# A comparison of crystals of space group Imm2 that contain silver by volume per atom and density

My calculations with PET-OMAD-S in UPET 0.3.1 gave the volume per atom and density of the 6 crystals of space group Imm2 that contain silver shown in the table. I did not calculate the mean atomic mass, since it can be worked out from the chemical formula alone.

| crystal | mean atomic mass (u) | volume per atom (Å³) | density (g/cm³) |
|---|---|---|---|
| NbAg3Se4 | 91.6 | 25.6 | 5.9 |
| CsKAgBiI5Br | 120.3 | 41.2 | 4.9 |
| ZnCdCu2Ag2 | 86.8 | 15.8 | 9.1 |
| Ag2GeS3 | 64.1 | 21.6 | 4.9 |
| LiAgB2C2 | 26.7 | 9.0 | 4.9 |
| Ag5IBrCl3 | 85.3 | 22.1 | 6.4 |

There is a rough trend in the table. The crystals with a larger volume per atom usually also have a higher mean atomic mass. I noticed at least one case that does not fit. With 21.6 Å³, the volume per atom of Ag2GeS3 is larger than the 15.8 Å³ of ZnCdCu2Ag2, but the mean atomic mass of Ag2GeS3 is lower, at 64.1 u against 86.8 u. The volume per atom ranges from 9.0 Å³ for LiAgB2C2 to 41.2 Å³ for CsKAgBiI5Br.

Whether all of these crystals can be made is not something calculations of this kind can show, and some are known only on paper.